Tabulated are calculated maximum shift of a host atom and outward shift of the neighbours (PET-OMat-S+D3(BJ), UPET) for 13 point defects in crystals that contain aluminium.

```
crystal     crystal structure                                             defect  max. shift of a host atom (Å)  mean outward shift of neighbours (Å)
Al4Sb3As                P-43m                Sb-on-Al antisite, cell of 32 atoms                           0.35                                 0.259
Al3Ga2InN6                 Cm         Al vacancy (site 1 of 3), cell of 35 atoms                           0.29                                 0.201
Al3GaBiSb3               Pmm2                Sb-on-Ga antisite, cell of 32 atoms                           0.27                                 0.259
Sc4AlN5                  I4/m                       Sc vacancy, cell of 29 atoms                           0.20                                 0.123
Al2GaSb2As               Imm2                Sb-on-As antisite, cell of 30 atoms                           0.16                                 0.147
LaYAl2O6                  R32                 Y-on-La antisite, cell of 40 atoms                           0.10                                -0.104
GaAlP2                   P3m1                 P-on-Ga antisite, cell of 36 atoms                           0.10                                -0.034
Al2Ga3As5                 R3m  Ga-on-As antisite (site 1 of 5), cell of 40 atoms                           0.10                                 0.010
Sc3Al2N5                 R-3m         Sc vacancy (site 2 of 2), cell of 39 atoms                           0.09                                 0.067
Al5GaN6                  P3m1                Al-on-Ga antisite, cell of 48 atoms                           0.06                                -0.050
Al2GaInN4              P222_1  Ga-on-Al antisite (site 2 of 2), cell of 32 atoms                           0.05                                 0.054
GaAlSb2                  P3m1  Ga-on-Al antisite (site 3 of 3), cell of 36 atoms                           0.01                                -0.006
Al4GaP5                   R3m  Ga-on-Al antisite (site 4 of 4), cell of 30 atoms                           0.00                                 0.004
```

The mean outward shift of the neighbours is 0.165 Å for the 4 crystals that contain antimony and 0.030 Å for all others. A larger maximum shift of a host atom tends to go with a larger outward shift of the neighbours.

An exception is the Y-on-La antisite in LaYAl2O6: its maximum shift of a host atom is larger than that of the Ga-on-Al antisite in Al2GaInN4 (0.10 Å against 0.05 Å), yet its outward shift of the neighbours is smaller (-0.104 Å against 0.054 Å). The Al-on-Ga antisite in Al5GaN6 and the Ga-on-Al antisite in Al4GaP5 also deviate, since the Al-on-Ga antisite in Al5GaN6 has the larger maximum shift of a host atom (0.06 Å vs. 0.00 Å) but the smaller outward shift of the neighbours (-0.050 Å vs. 0.004 Å).